# Table of volume per atom, formation energy and density for crystals of space group P2_1/m that contain germanium

For 18 crystals of space group P2_1/m that contain germanium, the volume per atom, formation energy and density were calculated with MACE-MPA-0 using MACE 0.3.16, and the results are collected below.

| crystal | volume per atom (Å³) | formation energy (eV/atom) | density (g/cm³) |
|---|---|---|---|
| Si2GeP4 | 21.914 | 0.09 | 2.735 |
| Si2GeN4 | 11.247 | -0.81 | 3.898 |
| Ba2GeSe2S2 | 30.620 | -1.40 | 4.411 |
| Si2GeSb4 | 32.415 | 0.35 | 4.507 |
| SiGeSn2 | 28.075 | 0.09 | 5.000 |
| Ba2GeTe2Se2 | 35.196 | -1.25 | 5.125 |
| ZrGeO4 | 11.907 | -2.57 | 5.296 |
| Ti2Ni2SiGe | 13.687 | -0.77 | 6.346 |
| HfGe2N4 | 13.767 | -0.54 | 6.544 |
| CoNiSiGe | 12.649 | -0.39 | 7.166 |
| Co2SiGe | 12.385 | -0.38 | 7.327 |
| Hf2GeN4 | 14.746 | -1.06 | 7.812 |
| HfTiSiGe | 16.557 | -0.71 | 8.201 |
| Ni3PdSiGe | 12.320 | -0.43 | 8.608 |
| Ni3PtGe4 | 14.593 | -0.34 | 9.412 |
| CoPtSiGe | 14.218 | -0.51 | 10.358 |
| La2AlPt4Si2Ge | 19.216 | -1.08 | 10.490 |
| NiPtGe2 | 15.409 | -0.40 | 10.751 |

The volume per atom and the density vary largely independently of each other across the table. Mean atomic mass divided by volume per atom gives the density. In practice the mass is in u and the volume in Å³, and the ratio is multiplied by 1.6605 to express the density in g/cm³. Looking at the volume per atom, Si2GeN4 is at the low end of the table with 11.247 Å³ and Ba2GeTe2Se2 at the high end with 35.196 Å³.